The values in the table are the density and elastic constant C11 of 14 crystals that contain platinum, each calculated with PET-OMat-S in UPET 0.3.1.

| crystal | density (g/cm³) | C11 (GPa) |
|---|---|---|
| MnFe3Pt2 (P4/mmm) | 13.28 | 461.40 |
| Pt2RhIr (P3m1) | 18.99 | 410.50 |
| MnNi5Pt6 (P4/mmm) | 15.86 | 379.71 |
| Al2Co5Pt (R-3m) | 9.32 | 305.37 |
| Fe2Co7Pt (P3m1) | 10.22 | 266.41 |
| MnPtGe (P6_3/mmc) | 11.61 | 201.97 |
| Pt4GeS5 (R-3m) | 10.16 | 160.35 |
| FeNiPt (I4mm) | 13.22 | 159.06 |
| Mg2Pt (P6_222) | 7.04 | 139.19 |
| AlCuPt (I4mm) | 11.44 | 136.76 |
| Pt2Sn3 (P6_3/mmc) | 11.09 | 132.26 |
| Mn3Cu2PtSb3 (P3m1) | 8.06 | 126.96 |
| Pt2SiO4 (spinel) | 9.65 | 102.12 |
| NaPtGe3 (I4mm) | 7.06 | 69.69 |

Among these crystals, Pt2RhIr had the highest density, at 18.99 g/cm³, and Mg2Pt the lowest, at 7.04 g/cm³. Where the elastic constant C11 was higher, the density was usually higher too. Not every pair followed this tendency. Al2Co5Pt had the higher elastic constant C11 (305.37 GPa against 136.76 GPa for AlCuPt), yet its density was lower: 9.32 g/cm³ against 11.44 g/cm³.